### Computed transverse speed of sound and formation energy of some crystals that contain tellurium

Calculations with PET-OMat-S in UPET give the transverse speed of sound and formation energy of the 12 crystals that contain tellurium collected in the table.

| crystal | structure | transverse speed of sound (km/s) | formation energy (eV/atom) |
|---|---|---|---|
| Hf2Sn2TeSe4S3 | P1 | 1.10 | -0.65 |
| Hg8Te3Se4S | P3m1 | 1.33 | -0.15 |
| MgHg4Te2Se3 | R3m | 1.42 | -0.35 |
| CdTe | wurtzite | 1.53 | -0.46 |
| ZnCd2Hg2Te5 | Imm2 | 1.55 | -0.33 |
| ZnCd7Te8 | P3m1 | 1.56 | -0.45 |
| ZnAgAuGeTe4 | P2 | 1.59 | -0.18 |
| Pb4Te3S | Pm-3m | 1.63 | -0.40 |
| Cd6TeSe2S3 | P31m | 1.73 | -0.59 |
| ThInTe | P4/nmm | 1.84 | -0.81 |
| Zn6Te3Se2S | Pm | 2.18 | -0.58 |
| Ge5TeSe4 | C2/m | 2.36 | -0.17 |

Knowing the formation energy of a crystal in this table tells us little about its transverse speed of sound. No crystal in the table exceeds Hg8Te3Se4S in formation energy, which reaches -0.15 eV/atom there, and none falls below ThInTe, at -0.81 eV/atom.